Computed density and mean nearest-neighbour distance of crystals of space group I4/mmm that contain silicon

The density and mean nearest-neighbour distance given here for 7 crystals of space group I4/mmm that contain silicon were obtained by calculation, using revPBE as implemented in SIESTA 5.4.2. The mean atomic mass needs no calculation. It is given by the formula of each crystal.

| crystal | density (g/cm³) | mean nearest-neighbour distance (Å) | mean atomic mass (u) |
|---|---|---|---|
| ZrCo2Si2 | 6.39 | 2.3919 | 53.1 |
| HfCo2Si2 | 8.60 | 2.3841 | 70.5 |
| HfNi2Si2 | 8.41 | 2.4091 | 70.4 |
| Nb4SiCN2 | 7.19 | 2.2702 | 55.0 |
| WSi2 | 9.63 | 2.6239 | 80.0 |
| MoSi2 | 6.15 | 2.6157 | 50.7 |
| Pt2Si | 14.40 | 2.5053 | 139.4 |

Ranking the crystals by density gives exactly the ranking by mean atomic mass, with no exceptions. The density ranges from 6.15 g/cm³ for MoSi2 to 14.40 g/cm³ for Pt2Si.

Volumes calculated with revPBE tend to be slightly larger than measured ones. The densities are therefore slightly too low.